## Worked example with point defects in crystals that contain titanium and their maximum atomic spin moment and distance to the site's neighbours

We calculated the maximum atomic spin moment and distance to the site's neighbours for 8 point defects in crystals that contain titanium and collected the results in the table below. The method was r2SCAN, and the program was the unnamed code.

```
crystal,crystal structure,defect,max. spin moment of an atom (μB),mean distance to neighbours (Å)
CaTiGeO5,C2/c,"Ga-doped, cell of 32 atoms",0.3,1.8320
TiTa2O6,C2/m,8.33% N,0.8,2.0011
TiNbO4,I-4m2,"Hf-doped, cell of 30 atoms",0.5,2.0743
TiO2,Pnma,"In-doped, cell of 24 atoms",0.2,2.1295
TiNiO3,R-3,"In-doped, cell of 40 atoms",1.6,2.1485
TiCrC2,R-3m,"Hf-doped, cell of 28 atoms",1.8,2.2123
TiRu,CsCl type,6.25% Mn,4.0,2.6914
Ti,hcp,"Fe-doped, cell of 36 atoms",3.1,2.8612
```

The largest maximum atomic spin moment in the table belonged to TiRu with 6.25% Mn, with 4.0 μB, and the smallest to In-doped TiO2, with 0.2 μB. The distance to the site's neighbours and the maximum atomic spin moment tended to move together. Crystals whose distance to the site's neighbours was larger mostly had a maximum atomic spin moment that was larger.

The trend did not hold for every pair. In-doped TiO2 had the larger distance to the site's neighbours (2.1295 Å against 2.0011 Å), yet its maximum atomic spin moment (0.2 μB) was smaller than that of TiTa2O6 with 8.33% N (0.8 μB). Among the crystals, 5 contain oxygen. Their mean maximum atomic spin moment was 0.7 μB, while the others had a mean maximum atomic spin moment of 3.0 μB.